## Results for films that contain germanium: ionisation energy, electron affinity and band gap

My calculations with vdW-DF2 in SIESTA 5.4.2 gave the ionisation energy, electron affinity and band gap of the 8 films that contain germanium shown in the table. All structures were taken from an earlier relaxation with PBE.

```
crystal,crystal structure,film,ionisation energy (eV),electron affinity (eV),band gap (eV)
GeSnO4(010),Cmmm,6.6 Å,7.86,6.78,1.073
TiGeO4(010),Cmmm,13.0 Å,8.03,6.75,1.276
ZnGeN2(11-20),R3m,8.1 Å,5.80,5.42,0.377
SiGeO4(110),C222_1,5.1 Å,8.72,4.66,4.064
ZnGeSeC(11-20),R3m,5.3 Å,4.84,4.53,0.304
SiGe(001),Pmma,"22.4 Å, H-capped",4.92,4.21,0.715
GeSnS2(010),Cm,4.0 Å,4.98,3.77,1.207
SiGe2(100),I-4m2,"8.0 Å, H-capped",4.89,3.65,1.242
```

At the top of the range for ionisation energy is SiGeO4(110) with 8.72 eV, and at the bottom is ZnGeSeC(11-20) with 4.84 eV. When I compared the electron affinity with the ionisation energy, a larger electron affinity was most of the time linked to a higher ionisation energy. For GeSnO4(010) and SiGeO4(110), the relation is reversed. The electron affinity of GeSnO4(010) is larger (6.78 eV against 4.66 eV), but its ionisation energy is lower (7.86 eV against 8.72 eV). A further exception in my data is ZnGeSeC(11-20) compared with GeSnS2(010). Although the electron affinity of ZnGeSeC(11-20) is larger (4.53 eV, against 3.77 eV for GeSnS2(010)), its ionisation energy is lower, at 4.84 eV compared with 4.98 eV. If I only take the 3 crystals that contain oxygen, the mean ionisation energy is 8.20 eV. The other crystals give a mean of 5.09 eV.